For 13 films with (010) faces, the minimum direct gap and electron affinity were calculated with HSE06+D3(BJ) in VASP and are given below. Before these calculations, all structures were relaxed with PBEsol.

| crystal | crystal structure | film | minimum direct gap (eV) | electron affinity (eV) |
|---|---|---|---|---|
| SrCaH4(010) | Pmc2_1 | 20.8 Å | 3.502 | 1.0 |
| LaCO(010) | C2/m | 7.9 Å | 4.392 | 1.2 |
| AlH3(010) | Pnnm | 3.7 Å | 4.442 | 2.5 |
| MgSnO2(010) | P2_1/m | 3.5 Å | 2.767 | 2.6 |
| Mg4TeSe3(010) | Cm | 4.3 Å | 3.884 | 2.9 |
| MgZn3SeS3(010) | Cm | 9.7 Å | 3.731 | 3.0 |
| GeSnN2(010) | Ima2 | 3.8 Å | 1.996 | 3.7 |
| Al2In3SbAs4(010) | Cm | 8.5 Å | 1.876 | 3.8 |
| CdHg2Te3(010) | Imm2 | 6.9 Å | 1.737 | 3.8 |
| Ga3InSbAs3(010) | Cm | 10.4 Å | 1.392 | 4.0 |
| BiSbTe2S(010) | Cm | 8.4 Å | 1.088 | 4.0 |
| In3Sb2P(010) | Imm2 | 20.1 Å | 0.874 | 4.0 |
| AlB3As2P2(010) | Cm | 8.5 Å | 1.175 | 4.5 |

A larger electron affinity mostly goes with a smaller minimum direct gap. The trend does not hold for AlH3(010) compared with SrCaH4(010). With an electron affinity of 2.5 eV against 1.0 eV, AlH3(010) still has the larger minimum direct gap, 4.442 eV against 3.502 eV. The minimum direct gap ranges from 0.874 eV for In3Sb2P(010) to 4.442 eV for AlH3(010).